### Computed values for films with (010) faces that contain antimony: surface energy and band gap

This table lists the surface energy and band gap of 8 films with (010) faces that contain antimony. All values were calculated with PBEsol in Quantum ESPRESSO 7.5.

| crystal | crystal structure | film | surface energy (J/m²) | band gap (eV) |
|---|---|---|---|---|
| ScNbGa2Sb2(010) | Amm2 | 5.9 Å | 1.2 | 0.00 |
| AlGa2Sb3(010) | Imm2 | 6.5 Å | 0.6 | 0.00 |
| MgSb2(010) | P2_1/m | 8.1 Å | 0.3 | 0.25 |
| Al3SbAs2(010) | Imm2 | 18.6 Å | 0.8 | 0.47 |
| Ga4SbAs3(010) | Cm | 10.2 Å | 0.5 | 0.98 |
| Bi3SbTe5Se(010) | Cm | 4.3 Å | 0.3 | 1.18 |
| BiSb3Te4Se2(010) | Cm | 4.2 Å | 0.3 | 1.25 |
| Li2NbSbO6(010) | Amm2 | 13.3 Å | 0.1 | 1.67 |

- Start with the extremes. ScNbGa2Sb2(010) has the highest surface energy in the table, at 1.2 J/m². Li2NbSbO6(010) has the lowest, at 0.1 J/m².
- Now compare surface energy and band gap. Crystals with a higher surface energy mostly have a smaller band gap. This is a tendency, not a strict rule.
- Not every pair follows the trend. For Ga4SbAs3(010) the surface energy is 0.5 J/m² and the band gap is 0.98 eV. For MgSb2(010) they are 0.3 J/m² and 0.25 eV. So Ga4SbAs3(010) has the higher surface energy, but its band gap is larger.
- Look at the 3 crystals that contain gallium. On average their surface energy is 0.8 J/m². For all the others it is 0.4 J/m².